Using UPET with PET-OMAD-S, I calculated the lattice parameter a and minimum optical phonon frequency of 12 crystals of space group Pmm2 that contain silicon, and these are the values.

```
crystal       a (Å)  min. optical phonon at Γ (cm⁻¹)
Si5Sn3       4.0795                            46.22
Si2GeSn      4.0512                            69.67
Zr3HfSi4     3.8085                          -116.46
Ti3VSi8      3.4753                           114.62
Ta3NbSi4     3.2366                            51.64
HfV3Si4      3.2086                            98.19
HfW3Si4      3.1586                            52.36
NbW3Si4      3.0836                            96.61
Ti2WMoSi4    3.0814                           123.99
Ti2TaMoSi4   3.0244                           119.28
Ti3MoSi2Ge2  2.9841                           104.62
TiTa2VSi4    2.9368                           104.88
```

In general, where the minimum optical phonon frequency is higher, the lattice parameter a tends to be smaller. Compared with NbW3Si4, Ti3VSi8 has a higher minimum optical phonon frequency (114.62 cm⁻¹ against 96.61 cm⁻¹) and still a lattice parameter a that is larger (3.4753 Å against 3.0836 Å). Ti2WMoSi4 likewise does not follow the tendency when compared with TiTa2VSi4. Its minimum optical phonon frequency is higher (123.99 cm⁻¹ versus 104.88 cm⁻¹), but its lattice parameter a is larger (3.0814 Å versus 2.9368 Å). Of all entries, Ti2WMoSi4 shows the highest minimum optical phonon frequency, at 123.99 cm⁻¹, while the lowest minimum optical phonon frequency belongs to Zr3HfSi4, at -116.46 cm⁻¹.

I list imaginary phonon frequencies as negative numbers in the table. Any such value means the structure is not stable as given.